Crystals of space group P-6m2 that contain hydrogen compared by band gap, lattice parameter c and volume per atom

The table lists the band gap, lattice parameter c and volume per atom of 8 crystals of space group P-6m2 that contain hydrogen, all calculated with r2SCAN in VASP.

| crystal | band gap (eV) | c (Å) | volume per atom (Å³) |
|---|---|---|---|
| CsCdHCO3 | 1.193 | 4.319 | 15.91 |
| Zn2PH | 0.000 | 4.650 | 16.01 |
| CdAgHCO3 | 2.253 | 3.685 | 12.14 |
| CsPbHCO3 | 1.481 | 4.869 | 17.94 |
| RbCdHCO3 | 1.581 | 4.038 | 14.40 |
| CaScSiH | 0.000 | 4.342 | 19.27 |
| KCdHCO3 | 1.968 | 3.857 | 13.37 |
| YHSe | 2.073 | 3.918 | 16.67 |

Where the lattice parameter c is larger, the band gap tends to be smaller. CsPbHCO3 and CaScSiH break the tendency. The lattice parameter c is larger for CsPbHCO3 (4.869 Å, against 4.342 Å), while the band gap is larger for CsPbHCO3 (1.481 eV, against 0.000 eV). Each step down the group raises the lattice parameter c: KCdHCO3 3.857 Å, RbCdHCO3 4.038 Å, CsCdHCO3 4.319 Å.